The table below collects the mean nearest-neighbour distance, density and formation energy for 20 crystals of space group P3m1 that contain lead, computed with PET-OMAD-S in UPET. The mean atomic mass column isn't a calculated result, since it simply follows from the formula.

```
crystal       mean nearest-neighbour distance (Å)  density (g/cm³)  mean atomic mass (u)  formation energy (eV/atom)
CdAu3Pb                                     2.808           14.094                   182                       -0.04
Pb3TeSeS                                    3.037            8.190                   143                       -0.47
SiGe2Pb3                                    2.707            7.105                   132                        0.33
GeSn2Pb                                     2.727            6.489                   129                        0.14
GePb2C                                      2.418            8.423                   125                        1.03
Cd4Pb2Te3Se3                                2.754            5.972                   124                       -0.35
CdPbSe2                                     2.706            6.035                   119                       -0.40
SiSn2Pb                                     2.674            6.113                   118                        0.20
CdSnPbSe3                                   2.910            7.299                   113                       -0.48
Ge9Sn4Pb3                                   2.617            6.280                   109                        0.17
SnPbSeS                                     2.898            6.829                   109                       -0.44
Cd5PbSe6                                    2.656            5.800                   104                       -0.51
Mg2HgPbSe4                                  2.633            5.420                    97                       -0.70
MgPbAs2                                     2.626            5.476                    95                       -0.06
Ge7Pb                                       2.493            5.968                    89                        0.11
MgPbSeS                                     2.577            4.714                    86                       -0.76
Si2SnPbC2                                   2.102            6.499                    68                        0.45
CaAl2SiPb                                   2.677            4.625                    66                       -0.16
Si3Ge3PbC                                   2.250            5.288                    65                        0.32
SiPbC2                                      2.007            7.681                    65                        0.86
```

As a rough rule in this table, a larger mean nearest-neighbour distance goes along with a higher mean atomic mass, with some exceptions. Not every pair fits. With 2.677 Å, CaAl2SiPb has a larger mean nearest-neighbour distance than GePb2C (2.418 Å), and still its mean atomic mass of 66 u is lower than that of GePb2C, 125 u.

If we look down the mean nearest-neighbour distance column, Pb3TeSeS has the largest mean nearest-neighbour distance, 3.037 Å, while SiPbC2 has the smallest mean nearest-neighbour distance, 2.007 Å. In mean nearest-neighbour distance, CdPbSe2 and CaAl2SiPb are almost level, 2.706 Å against 2.677 Å. In mean atomic mass they are clearly apart, 119 u against 66 u.

These are calculations, so they do not show whether every crystal here can be made. A few exist only on paper.